Minimum direct gap and effective electron mass for a set of crystals of space group Pm

For 6 crystals of space group Pm we computed the minimum direct gap and effective electron mass at the rev-vdW-DF2 level in CP2K 2026.2. The results are given in the following table. Before these calculations, all structures were relaxed with PBEsol. We list the mean atomic mass for reference. It is taken from the formula rather than computed.

| crystal | mean atomic mass (u) | minimum direct gap (eV) | electron mass (mₑ) |
|---|---|---|---|
| Si5GeN8 | 23.2 | 4.36 | 0.51 |
| Al3As3N8 | 29.8 | 0.98 | 0.34 |
| Nb3Al3N8 | 33.7 | 2.02 | 1.08 |
| Ta3Al3N8 | 52.6 | 2.46 | 0.99 |
| GeSn5N8 | 55.6 | 0.43 | 0.13 |
| Mg2Sn2SeS3 | 57.6 | 0.66 | 0.30 |

Of all the crystals listed, Nb3Al3N8 has the largest effective electron mass at 1.08 mₑ, while GeSn5N8 has the smallest at 0.13 mₑ. As a rule of thumb for this table, the larger the minimum direct gap, the larger the effective electron mass, although the trend is not strict.

For Si5GeN8 against Nb3Al3N8 it works the other way: the larger minimum direct gap belongs to Si5GeN8 (4.36 eV against 2.02 eV), but the effective electron mass of Si5GeN8 is smaller (0.51 mₑ against 1.08 mₑ). The mean effective electron mass is 0.80 mₑ for the group of 3 crystals that contain aluminium, against 0.31 mₑ outside that group.